## Crystals of space group P3m1 that contain tellurium: transverse speed of sound and shear modulus

The table lists transverse speed of sound and shear modulus for 15 crystals of space group P3m1 that contain tellurium. All values were calculated with PET-MAD-S 1.6 in UPET. These results say nothing about whether each crystal can be made. Some of them exist only on paper.

```
crystal        transverse speed of sound (km/s)  shear modulus (GPa)
CdHg2Te2S                                   1.3                12.10
Cd4Hg2Te3Se3                                1.4                12.50
Cd3Hg3Te4Se2                                1.4                13.07
Hg4TeS3                                     1.3                13.51
Mg3Hg3Te4Se2                                1.5                13.60
Mg4Hg2Te3Se3                                1.7                13.99
MgBeHg2Te4                                  1.5                14.79
Cd4TeS3                                     1.8                15.55
Mg2TeS                                      2.3                16.51
CdSnPbTe3                                   1.5                16.79
Zn2HgTe2Se                                  1.8                20.03
Ge8Sn4Te8SeS3                               1.9                20.16
Zn5CdTe5S                                   2.0                21.83
Zn4TeSe2S                                   2.4                28.80
Zn4TeS3                                     2.6                30.87
```

The transverse speed of sound falls down the group in Zn4TeS3 2.6 km/s, Cd4TeS3 1.8 km/s, Hg4TeS3 1.3 km/s. There is no step where it rises. Shear modulus and transverse speed of sound tend to go together. Where the shear modulus is higher, the transverse speed of sound is usually higher too.

The tendency does not hold for Hg4TeS3 and Cd4Hg2Te3Se3. The shear modulus is 13.51 GPa for Hg4TeS3 and 12.50 GPa for Cd4Hg2Te3Se3. The transverse speed of sound is 1.3 km/s for Hg4TeS3 and 1.4 km/s for Cd4Hg2Te3Se3, so lower for Hg4TeS3. CdSnPbTe3 and Mg4Hg2Te3Se3 are another exception. The shear modulus of CdSnPbTe3 is higher, 16.79 GPa against 13.99 GPa. Yet its transverse speed of sound is lower: 1.5 km/s against 1.7 km/s. Consider the 4 crystals that contain zinc. On average their transverse speed of sound is 2.2 km/s. The remaining crystals average 1.6 km/s.